## Crystals of space group Amm2 and their density and volume per atom

In this section I turn to 10 crystals of space group Amm2. Their density and volume per atom, as listed below, come from calculations with LDA that I carried out in CP2K 2026.2. Unlike the other columns, the mean atomic mass requires no calculation of the kind described here, since it is fixed by the formula. Some of these crystals exist only on paper, and calculations of this kind cannot settle whether all of them can be made.

| crystal | mean atomic mass (u) | density (g/cm³) | volume per atom (Å³) |
|---|---|---|---|
| Si5C7 | 18.7 | 2.441 | 12.726 |
| AlBN2 | 16.5 | 2.679 | 10.199 |
| Sc3AlN4 | 27.2 | 3.398 | 13.310 |
| GaB5As2N4 | 27.5 | 3.707 | 12.306 |
| GaB5Sb2N4 | 35.3 | 4.736 | 12.369 |
| Ti2VSi3 | 38.5 | 4.795 | 13.330 |
| Ga3AlAs4 | 67.0 | 5.002 | 22.237 |
| KLaTi2O6 | 37.0 | 5.345 | 11.486 |
| Ga2In2Sb3P | 95.7 | 5.582 | 28.459 |
| ZnHg3Se4 | 122.9 | 7.711 | 26.463 |

The volume per atom ranges from 10.199 Å³ for AlBN2 to 28.459 Å³ for Ga2In2Sb3P. On the whole, crystals with a higher mean atomic mass also have a larger volume per atom, although the rule is not without exceptions.

Consider KLaTi2O6 and Si5C7. The mean atomic mass is 37.0 u for KLaTi2O6 and 18.7 u for Si5C7, so KLaTi2O6 has the higher mean atomic mass. Its volume per atom, however, is smaller: 11.486 Å³, as against 12.726 Å³. I have separated the 4 crystals that contain nitrogen from the rest. Their mean volume per atom is 12.046 Å³, against 19.117 Å³ for the others.